## Crystals of space group Cm and their density and shear modulus

What follows is a table of 8 crystals of space group Cm with their density and shear modulus. None of the values is measured. All were calculated at the GFN1-xTB level using tblite 0.8.0.

| crystal | density (g/cm³) | shear modulus (GPa) |
|---|---|---|
| HfTiSi8C10 | 4.04 | 91 |
| AlGa4As4P | 4.56 | 30 |
| AlGa2In3As3P3 | 4.76 | 25 |
| Si2Ge5Sn5 | 5.19 | 24 |
| Si4Ge6SnPb | 4.83 | 32 |
| Al5As4P | 3.58 | 30 |
| Si2Ge3Sn5 | 5.16 | 24 |
| AlGa2In2P5 | 3.91 | 34 |

On the whole, crystals with a higher density have a lower shear modulus, though there are exceptions. One exception is HfTiSi8C10 compared with Al5As4P. Although the density of HfTiSi8C10 is higher, at 4.04 g/cm³ against 3.58 g/cm³, its shear modulus of 91 GPa is higher than the 30 GPa of Al5As4P.